### Overview of band gaps in crystals of space group I4/mmm

The values of band gaps shown here for 8 crystals of space group I4/mmm come from HSE03 calculations carried out in the unnamed code. The geometries used here come from an earlier relaxation with PBEsol. The mean atomic mass is not a calculated result. It follows directly from the chemical formula.

```json
[
  {"crystal": "Zr4Bi4C", "mean atomic mass (u)": 134.8, "band gap (eV)": 0.000},
  {"crystal": "Ba8Bi4H2O", "mean atomic mass (u)": 130.2, "band gap (eV)": 0.874},
  {"crystal": "Ba8Sb4H2O", "mean atomic mass (u)": 106.9, "band gap (eV)": 0.957},
  {"crystal": "Ba8As4H2O", "mean atomic mass (u)": 94.4, "band gap (eV)": 1.040},
  {"crystal": "Ba8P4H2O", "mean atomic mass (u)": 82.7, "band gap (eV)": 1.072},
  {"crystal": "Sc3InN4", "mean atomic mass (u)": 38.2, "band gap (eV)": 1.365},
  {"crystal": "In2Pb3O5F2", "mean atomic mass (u)": 80.8, "band gap (eV)": 2.861},
  {"crystal": "Li5BrCl4", "mean atomic mass (u)": 25.6, "band gap (eV)": 6.924}
]
```

- In this set, Zr4Bi4C has the smallest band gap, at 0.000 eV, and Li5BrCl4 the largest band gap, at 6.924 eV.
- The mean atomic mass and the band gap run roughly against each other in this table, in that a higher mean atomic mass usually comes with a smaller band gap.
- This does not hold for In2Pb3O5F2 and Sc3InN4. The mean atomic mass of In2Pb3O5F2 is higher (80.8 u against 38.2 u), but its band gap of 2.861 eV is larger than the 1.365 eV of Sc3InN4.
- The series Ba8P4H2O 1.072 eV, Ba8As4H2O 1.040 eV, Ba8Sb4H2O 0.957 eV, Ba8Bi4H2O 0.874 eV changes a single element down a group, and the band gap falls with each step.